Calculations with PBEsol in VASP supplied the Young's modulus, transverse speed of sound and band gap for the 12 crystals of space group I4/mmm that contain oxygen listed here.

| crystal | Young's modulus (GPa) | transverse speed of sound (km/s) | band gap (eV) |
|---|---|---|---|
| Sr2SiO4 | 211.5 | 3.992 | 4.10 |
| Mg4ZnO5 | 277.3 | 5.152 | 2.68 |
| Rb2HgO2 | 32.5 | 1.493 | 2.12 |
| Zr2N2O | 107.1 | 3.002 | 1.54 |
| KAgO | 36.9 | 1.836 | 1.54 |
| Mg6CdO7 | 246.0 | 4.774 | 1.44 |
| K2Na2Br2O | 24.9 | 1.940 | 1.14 |
| Rb2K2Br2O | 21.3 | 1.636 | 0.95 |
| Ca4Bi2O | 77.8 | 2.399 | 0.73 |
| K2NiO2 | 41.2 | 2.353 | 0.68 |
| Sr2WO4 | 186.4 | 3.155 | 0.00 |
| Mg6HgO7 | 192.9 | 3.804 | 0.00 |

The highest transverse speed of sound in the table belongs to Mg4ZnO5 (5.152 km/s), the lowest to Rb2HgO2 (1.493 km/s). There is a general tendency for the Young's modulus to be higher where the transverse speed of sound is higher.

The trend fails for K2Na2Br2O against Rb2HgO2: K2Na2Br2O leads in transverse speed of sound (1.940 km/s against 1.493 km/s), but its Young's modulus is lower (24.9 GPa against 32.5 GPa). A mean transverse speed of sound of 4.577 km/s is found for the 3 entries that contain magnesium, compared with 2.423 km/s for the rest.